## Calculated density and volume per atom of crystals that contain tantalum

Calculations with PBE in VASP 6.6.1 gave the density and volume per atom of 11 crystals that contain tantalum. The table below shows the results. The mean atomic mass comes from the formula alone, not from the calculations.

\begin{tabular}{lrrr}
\hline
crystal & density (g/cm³) & mean atomic mass (u) & volume per atom (Å³) \\
\hline
Ta4C (Pm-3m) & 15.1 & 147.16 & 16.2 \\
TiTa (CsCl type) & 10.9 & 114.41 & 17.5 \\
TiTaMo2 (Heusler) & 10.7 & 105.18 & 16.4 \\
Hf4TaN5 (I4/mmm) & 14.0 & 96.49 & 11.5 \\
ZrTaSi2 (Amm2) & 8.1 & 82.09 & 16.9 \\
Ta2CrN3 (P-6) & 11.7 & 75.99 & 10.8 \\
TaVMoC2 (R3m) & 10.1 & 70.37 & 11.6 \\
TaNb4CN4 (Amm2) & 9.3 & 62.06 & 11.0 \\
TaNb5N6 (R32) & 9.2 & 60.79 & 10.9 \\
TiTaNbN3 (P-6m2) & 9.7 & 60.62 & 10.4 \\
TaNb2VC4 (R3m) & 9.0 & 58.22 & 10.7 \\
\hline
\end{tabular}

The mean atomic mass and the volume per atom tend to rise together. A higher mean atomic mass usually goes with a larger volume per atom. Ta4C and ZrTaSi2 are an exception. Ta4C has the higher mean atomic mass (147.16 u against 82.09 u). Yet its volume per atom is smaller, at 16.2 Å³ against 16.9 Å³. Volumes calculated with PBE are usually slightly larger than measured, so the densities come out slightly too low.